### Crystals of space group P6/mmm: density and mean nearest-neighbour distance

This table gives the density and mean nearest-neighbour distance of 7 crystals of space group P6/mmm. The figures were calculated, using PET-MAD-S 1.6 within UPET 0.3.1. Bear in mind that the mean atomic mass is a property of the formula alone and not an output of the calculations.

```
crystal   density (g/cm³)  mean atomic mass (u)  mean nearest-neighbour distance (Å)
Ca2PtGe3              4.7                    82                               2.6401
YSi2                  4.2                    48                               2.6048
ZrBe5                 3.6                    23                               2.2504
BaAl9Fe2              3.8                    41                               2.5203
LuRu3Si2              9.5                    89                               2.5274
Ba2PtGe3              4.4                   115                               2.7540
Sr2PtGe3              4.8                    98                               2.7012
```

As a general trend, a crystal with a higher mean atomic mass tends to have a larger mean nearest-neighbour distance too. Compare LuRu3Si2 with Ca2PtGe3. The mean atomic mass is 89 u for LuRu3Si2 and 82 u for Ca2PtGe3, so LuRu3Si2 has the higher mean atomic mass, but its mean nearest-neighbour distance is smaller: 2.5274 Å against 2.6401 Å. The series Ca2PtGe3 2.6401 Å, Sr2PtGe3 2.7012 Å, Ba2PtGe3 2.7540 Å replaces one element by the next one down its group, and the mean nearest-neighbour distance grows each time. The mean nearest-neighbour distance ranges from 2.2504 Å for ZrBe5 up to 2.7540 Å for Ba2PtGe3.